The unnamed code was used with r2SCAN+D3(BJ) to calculate the change in volume per atom, density of states near the Fermi level, distance to the site's neighbours and substitution energy of 7 point defects in crystals that contain tin. The table gives the results.

```
crystal     crystal structure                      defect  change in volume (%)  DOS within 0.4 eV of the Fermi level (states/eV per atom)  mean distance to neighbours (Å)  substitution energy (eV)
WMo2SnTe8                  Pm  Sb-doped, cell of 24 atoms                −1.425                                                       0.44                            2.789                     0.727
NbSnSeS3                   Cm  As-doped, cell of 36 atoms                −0.504                                                       0.27                            2.475                     1.817
Hf2TaSnS8                P3m1  La-doped, cell of 48 atoms                 1.606                                                       0.26                            2.744                     1.873
SnO                    P4/nmm   F-doped, cell of 32 atoms                −1.840                                                       0.07                            2.369                     0.097
Sn2TeSeS2                  Cm  As-doped, cell of 24 atoms                −0.433                                                       0.24                            2.695                     1.676
TaSn2Se4S2               P3m1   N-doped, cell of 36 atoms                −0.349                                                       0.24                            2.034                     0.686
Ta2Sn3Se10               C2/m  In-doped, cell of 30 atoms                 0.158                                                       0.26                            2.744                    −0.091
```

The density of states near the Fermi level is highest for Sb-doped WMo2SnTe8 and lowest for F-doped SnO. The values are 0.44 states/eV per atom and 0.07 states/eV per atom. In most pairs of crystals, the one with the larger distance to the site's neighbours also has the higher density of states near the Fermi level. Check La-doped Hf2TaSnS8 and As-doped NbSnSeS3 for yourself. La-doped Hf2TaSnS8 has the larger distance to the site's neighbours (2.744 Å, against 2.475 Å for As-doped NbSnSeS3), yet its density of states near the Fermi level (0.26 states/eV per atom) is lower than that of As-doped NbSnSeS3 (0.27 states/eV per atom).